The following table gathers calculated density, formation energy and mean nearest-neighbour distance for 9 crystals of space group Cm that contain carbon. The calculations were performed in SIESTA 5.4.2 at the PBE level. The mean atomic mass is not a result of the calculations but follows directly from the chemical formula.

```
crystal,density (g/cm³),formation energy (eV/atom),mean nearest-neighbour distance (Å),mean atomic mass (u)
SiGe2C,4.503,0.48,2.090,46
Si4GeSn4C3,4.856,0.49,2.092,58
SiSnC,5.074,0.57,2.107,53
Si4Sn5C3,4.995,0.54,2.122,62
Nb4C4N,6.603,-0.36,2.152,48
Si11Sn3C2,3.533,0.35,2.211,43
SiSn2C,5.591,0.40,2.225,69
SiPb2C,8.227,0.53,2.265,114
Zr7HfC3N5,7.676,-1.64,2.297,58
```

The mean nearest-neighbour distance is largest for Zr7HfC3N5, with 2.297 Å, and smallest for SiGe2C, with 2.090 Å. The mean nearest-neighbour distance and the density broadly rise together: where the one is larger, the other is usually higher as well. The tendency does not hold for Si11Sn3C2 and SiSnC. Although the mean nearest-neighbour distance of Si11Sn3C2 is larger (2.211 Å as against 2.107 Å), its density of 3.533 g/cm³ is lower than the 5.074 g/cm³ of SiSnC.